Oxygen vacancies, outward shift of the neighbours, defect formation energy and maximum shift of a host atom

I ran SevenNet-l3i5 calculations in SevenNet on 9 oxygen vacancies to get their outward shift of the neighbours, defect formation energy and maximum shift of a host atom. The table gives the results.

```
crystal    crystal structure                                               defect  mean outward shift of neighbours (Å)  defect formation energy (eV)  max. shift of a host atom (Å)
MgO                rock salt                          O vacancy, cell of 31 atoms                                  0.02                           6.9                            0.0
Ba2HfNbO6             P4/mmm  O vacancy (next to 1 Hf and 1 Nb), cell of 29 atoms                                  0.00                           6.2                            0.1
Zr2HfTiO8               Cmmm  O vacancy (next to 1 Ti and 2 Zr), cell of 23 atoms                                  0.11                           5.8                            0.2
AlGaO3                    Cm           O vacancy (next to 3 Al), cell of 29 atoms                                 -0.07                           7.0                            0.3
Al2SiO5                 Pnma  O vacancy (next to 1 Al and 1 Si), cell of 31 atoms                                 -0.28                           5.8                            0.3
Sc2AlInO6                 R3            O vacancy (site 1 of 2), cell of 39 atoms                                  0.07                           5.7                            0.3
TaNbO5                P2_1/m            O vacancy (site 4 of 4), cell of 27 atoms                                  0.28                           5.1                            0.4
MgGeO3                   R-3                          O vacancy, cell of 39 atoms                                  0.01                           5.0                            0.5
Si3GeO8                 Cmmm            O vacancy (site 1 of 3), cell of 23 atoms                                 -0.17                           4.4                            0.7
```

Where the maximum shift of a host atom is larger, the defect formation energy tends to be lower, with some exceptions. The O vacancy in AlGaO3 does not fit this: its maximum shift of a host atom is larger than that of the O vacancy in Ba2HfNbO6 (0.3 Å against 0.1 Å), yet its defect formation energy is higher (7.0 eV against 6.2 eV). The highest defect formation energy here belongs to the O vacancy in AlGaO3, at 7.0 eV. At the other end is the O vacancy in Si3GeO8, with 4.4 eV. These are neutral defects. Any atoms added or removed are exchanged with the pure elements.